### Table of electron affinity, surface energy, ionisation energy and minimum direct gap for films with (10-10) faces

Using VASP with PBEsol, we calculated the electron affinity, surface energy, ionisation energy and minimum direct gap of 11 films with (10-10) faces. Here are the numbers.

```
crystal             crystal structure    film  electron affinity (eV)  surface energy (J/m²)  ionisation energy (eV)  minimum direct gap (eV)
CdHgS2(10-10)                  P6_3mc   7.2 Å                     4.9                    0.3                     5.7                     0.80
MgTe(10-10)                  wurtzite   7.9 Å                     3.4                    0.3                     5.9                     2.48
Pb4SeS3(10-10)                   R-3m   3.6 Å                     3.7                    0.5                     4.5                     0.76
CaLiP(10-10)                    P-62m  12.0 Å                     1.9                    1.1                     2.9                     0.98
BeO(10-10)                   wurtzite  14.0 Å                     1.3                    1.5                     7.1                     5.89
Zn2SeS(10-10)                  P6_3mc  16.8 Å                     4.0                    0.5                     5.5                     1.50
Zn6As3BrCl2(10-10)               P31m  12.3 Å                     4.3                    0.1                     4.9                     0.63
ZnTe(10-10)                    P6_3mc   5.0 Å                     4.0                    0.6                     4.2                     0.21
MgZn5O6(10-10)                   P31m   4.9 Å                     4.3                    1.1                     6.2                     1.91
CdS(10-10)                   wurtzite  10.7 Å                     4.5                    0.4                     5.9                     1.45
LiSbTe2(10-10)                  P-3m1  11.1 Å                     4.2                    0.4                     5.0                     1.01
```

The minimum direct gap and the ionisation energy mostly move together here. A crystal with a larger minimum direct gap usually also has a higher ionisation energy. One exception is CaLiP(10-10) compared with Zn6As3BrCl2(10-10): CaLiP(10-10) has the larger minimum direct gap of the two (0.98 eV against 0.63 eV), yet its ionisation energy is lower (2.9 eV against 4.9 eV).